# Calculated band gap and effective hole mass of crystals that contain yttrium

We calculated the band gap and effective hole mass of 7 crystals that contain yttrium with PBEsol, using VASP. The values are collected below.

```
crystal	band gap (eV)	hole mass (mₑ)
Y2Sc3InN6 (Cm)	0.6	0.54
YAlN2 (I4_1/amd)	1.0	0.43
Cs2Y2Hg2Se5S (Amm2)	1.4	0.44
Y3ScSi6N8O6 (Cm)	2.6	1.50
LaLu2YO6 (Pm)	3.5	1.08
LuYTaNbO8 (P2)	3.5	1.73
LuYSi2O7 (C2/c)	4.7	2.59
```

The largest effective hole mass in the table belongs to LuYSi2O7 (2.59 mₑ), the smallest to YAlN2 (0.43 mₑ). There is a general tendency for the effective hole mass to be larger in crystals where the band gap is larger.

Compare YAlN2 and Y2Sc3InN6: the band gap of YAlN2 is larger (1.0 eV against 0.6 eV), while its effective hole mass of 0.43 mₑ is smaller than the 0.54 mₑ of Y2Sc3InN6. The mean effective hole mass is 1.73 mₑ for the 4 crystals that contain oxygen and 0.47 mₑ for all others.